Calculated ionisation energy and minimum direct gap of films that contain antimony

Using the unnamed code at the r2SCAN level, we obtained the ionisation energy and minimum direct gap of 9 films that contain antimony, as listed below.

| crystal | crystal structure | film | ionisation energy (eV) | minimum direct gap (eV) |
|---|---|---|---|---|
| RbGaSbH(11-20) | P3m1 | 10.9 Å | 4.2 | 1.94 |
| PaSb2(100) | P4/nmm | 8.6 Å | 4.5 | 0.25 |
| GaInSb2(11-20) | R3m | 11.4 Å | 4.7 | 0.74 |
| AuSbTe(110) | C2/c | 4.2 Å | 4.7 | 0.88 |
| AlGa2In2Sb5(11-20) | R3m | 9.0 Å | 4.8 | 1.23 |
| PtSbAs(001) | P2_13 | 12.4 Å | 5.0 | 0.16 |
| GaIn4Sb5(100) | I-4m2 | 4.6 Å | 5.0 | 0.99 |
| Al2SbP(11-20) | P3m1 | 10.2 Å | 5.2 | 1.52 |
| Al4GaSb5(11-20) | R3m | 4.3 Å | 5.3 | 1.81 |

Comparing the ionisation energy with the minimum direct gap across the table reveals no clear trend.